### Work function and surface energy of films that contain vanadium

In this exercise we look at 18 films that contain vanadium. For each one, the work function and surface energy were calculated with PBEsol, using GPAW.

| crystal | crystal structure | film | work function (eV) | surface energy (J/m²) |
|---|---|---|---|---|
| VCo2MoSi2(100) | Pmn2_1 | 5.3 Å | 4.828 | 3.3 |
| NbVS4(010) | Cmmm | 8.3 Å | 5.473 | 0.4 |
| TaVN(100) | P4/nmm | 7.6 Å | 3.923 | 3.3 |
| VNiPt(100) | Imm2 | 5.3 Å | 4.734 | 2.8 |
| ZrVP(100) | Pnma | 13.1 Å | 4.611 | 2.6 |
| VP(10-10) | NiAs type | 8.0 Å | 4.833 | 1.9 |
| TiVN2(110) | P4/mmm | 10.3 Å | 3.444 | 1.3 |
| TaVC2(110) | P4/mmm | 8.6 Å | 3.919 | 1.6 |
| VO2(001) | P4_2/mnm | 5.6 Å | 4.852 | 1.2 |
| VN(11-20) | wurtzite | 4.5 Å | 3.852 | 1.6 |
| TaVO4(100) | Cmmm | 9.8 Å | 4.207 | 1.2 |
| ScVSn2(100) | Pmn2_1 | 6.4 Å | 3.778 | 0.9 |
| ZrVWC2(11-20) | R3m | 7.7 Å | 3.557 | 3.1 |
| NbVN2(11-20) | P-6m2 | 7.2 Å | 4.010 | 2.8 |
| V2Ga5(100) | P4/mbm | 4.4 Å | 4.420 | 1.8 |
| V3B2(100) | P4/mbm | 11.4 Å | 4.178 | 4.3 |
| VMoC(100) | I-4m2 | 4.2 Å | 4.261 | 2.4 |
| VSb2(101) | I4/mcm | 8.4 Å | 4.211 | 0.9 |

In this set of crystals, knowing the work function tells us little about the surface energy. Of all the crystals listed, NbVS4(010) has the largest work function, 5.473 eV, while TiVN2(110) has the smallest, 3.444 eV. Compare TaVN(100) and TaVC2(110). Their work function is nearly the same (3.923 eV and 3.919 eV), but their surface energy differs clearly: 3.3 J/m² against 1.6 J/m².